## Minimum direct gap, density and volume per atom for a set of crystals that contain niobium

Here we list minimum direct gap, density and volume per atom for 7 crystals that contain niobium. The calculations used PBE and were run in Quantum ESPRESSO.

```
crystal,structure,minimum direct gap (eV),density (g/cm³),volume per atom (Å³)
Nb2Pb4O9,P-3m1,2.63,7.806,16.4
LaNbO4,P-4m2,2.09,6.360,12.9
La3NbO7,Cmmm,3.09,6.016,15.6
NaNbSe2,P6_3/mmc,1.16,5.477,20.8
YNbO4,P2/c,3.71,5.456,12.5
LiNbO3,R-3,3.97,4.284,11.5
Li2MgNb2O7,I4/mmm,2.12,3.952,11.8
```

- The table shows a trend. Where the density is higher, the volume per atom is mostly larger.
- The trend does not hold for LaNbO4 and NaNbSe2. Density: 6.360 g/cm³ for LaNbO4, 5.477 g/cm³ for NaNbSe2. Volume per atom: 12.9 Å³ for LaNbO4, 20.8 Å³ for NaNbSe2. So LaNbO4 has the higher density, but its volume per atom is smaller.
- Density is the mean atomic mass divided by the volume per atom. With mass in u and volume in Å³, multiply by 1.6605 to get g/cm³.
- Compare NaNbSe2 (density 5.477 g/cm³, volume per atom 20.8 Å³) with YNbO4 (density 5.456 g/cm³, volume per atom 12.5 Å³). The density is close, the volume per atom is clearly different.
- Nb2Pb4O9 has the highest density in the table, 7.806 g/cm³. Li2MgNb2O7 has the lowest density, 3.952 g/cm³.